The table below contains 6 films with (10-10) faces. For each of them it gives the surface energy and net spin moment per atom, which were calculated with PBEsol using SIESTA.

| crystal | crystal structure | film | surface energy (J/m²) | net moment per atom (μB) |
|---|---|---|---|---|
| FePd(10-10) | R-3m | 6.2 Å | 2.2 | 1.7 |
| MnNiTe2(10-10) | P-3m1 | 13.9 Å | 0.7 | 0.8 |
| CrAg2O2(10-10) | P-3m1 | 5.0 Å | 1.3 | 0.5 |
| CoPdSn2(10-10) | P-3m1 | 3.4 Å | 1.4 | 0.3 |
| BaMoS3(10-10) | P6_3/mmc | 11.5 Å | 0.4 | 0.2 |
| K2RhF6(10-10) | P-3m1 | 4.9 Å | 0.3 | 0.1 |

FePd(10-10) has the highest surface energy in this set, 2.2 J/m², while K2RhF6(10-10) has the lowest, 0.3 J/m². Looking at the net spin moment per atom and the surface energy side by side, the two tend to rise together. MnNiTe2(10-10) and CoPdSn2(10-10) go against this tendency. The net spin moment per atom of MnNiTe2(10-10) (0.8 μB) is larger than that of CoPdSn2(10-10) (0.3 μB), yet its surface energy (0.7 J/m²) is lower than the surface energy of CoPdSn2(10-10) (1.4 J/m²).